## Survey of outward shift of the neighbours, maximum shift of a host atom and density of states near the Fermi level across point defects in crystals that contain lithium

This table gives the outward shift of the neighbours, maximum shift of a host atom and density of states near the Fermi level of 6 point defects in crystals that contain lithium. The values are results of calculations with LDA in VASP.

```
crystal    crystal structure                                                                 defect  mean outward shift of neighbours (Å)  max. shift of a host atom (Å)  DOS within 0.4 eV of the Fermi level (states/eV per atom)
LiInO                   Cmmm  In vacancy, −0.8% biaxial strain in the (110) plane, cell of 23 atoms                                  0.34                           0.87                                                        0.1
Li6FeNiN4               I222                             Li vacancy (next to 4 N), cell of 23 atoms                                  0.08                           0.35                                                        0.3
Li7Sn2                  Cmmm           Li-on-Sn antisite (next to 13 Li and 1 Sn), cell of 36 atoms                                  0.07                           0.14                                                        0.2
Li2GaRh                F-43m                                    Rh-on-Ga antisite, cell of 32 atoms                                  0.01                           0.04                                                        0.4
LiMg2Ga              Heusler                                    Li-on-Ga antisite, cell of 32 atoms                                 -0.02                           0.02                                                        0.2
Li4Mg3Cd                R-3m                             Mg vacancy (8-fold site), cell of 31 atoms                                 -0.15                           0.17                                                        0.4
```

Crystals with a larger outward shift of the neighbours tend to have a larger maximum shift of a host atom as well. The rule is not strict. Not every pair follows this. The Rh-on-Ga antisite in Li2GaRh has an outward shift of the neighbours of 0.01 Å, and the Mg vacancy in Li4Mg3Cd one of -0.15 Å. The maximum shift of a host atom of the Rh-on-Ga antisite in Li2GaRh is smaller, however, at 0.04 Å compared with 0.17 Å. The maximum shift of a host atom spans a range from 0.02 Å for the Li-on-Ga antisite in LiMg2Ga to 0.87 Å for the In vacancy in LiInO.